For 9 films that contain oxygen, the table gives the ionisation energy, band gap and electron affinity. These are calculated values, obtained with revPBE in SIESTA. The crystal structures were relaxed beforehand with PBEsol, a different method from the one used for the values here.

<table>
<tr><th>crystal</th><th>crystal structure</th><th>film</th><th>ionisation energy (eV)</th><th>band gap (eV)</th><th>electron affinity (eV)</th></tr>
<tr><td>Sc2O3(0001)</td><td>R-3c</td><td>9.4 Å</td><td>7.884</td><td>4.2</td><td>3.7</td></tr>
<tr><td>MgGeO3(100)</td><td>C2/m</td><td>12.4 Å</td><td>7.644</td><td>3.1</td><td>4.5</td></tr>
<tr><td>HfSiO4(100)</td><td>Pmn2_1</td><td>6.0 Å</td><td>6.878</td><td>4.0</td><td>2.8</td></tr>
<tr><td>ZrO2(001)</td><td>P2_1/c</td><td>5.2 Å</td><td>6.672</td><td>4.0</td><td>2.7</td></tr>
<tr><td>ZrZnO3(11-20)</td><td>R3c</td><td>10.6 Å</td><td>6.362</td><td>3.4</td><td>3.0</td></tr>
<tr><td>HfO2(100)</td><td>P4_2/nmc</td><td>3.6 Å</td><td>5.850</td><td>4.0</td><td>1.8</td></tr>
<tr><td>MgSiO3(001)</td><td>C2/m</td><td>11.0 Å</td><td>5.831</td><td>2.8</td><td>3.0</td></tr>
<tr><td>Na2LiN3O6(010)</td><td>Imm2</td><td>10.3 Å</td><td>4.933</td><td>2.4</td><td>2.6</td></tr>
<tr><td>Sr2HfSnO6(100)</td><td>I4/m</td><td>5.7 Å</td><td>4.846</td><td>3.1</td><td>1.7</td></tr>
</table>

There is a general tendency for a larger band gap to go with a higher ionisation energy. Do not expect it to hold for every pair. There are exceptions, HfO2(100) among them. Its band gap (4.0 eV) is larger than that of MgGeO3(100) (3.1 eV), while its ionisation energy (5.850 eV) is lower than that of MgGeO3(100) (7.644 eV). At 4.2 eV, Sc2O3(0001) tops the table in band gap, while Na2LiN3O6(010) sits at the bottom with 2.4 eV.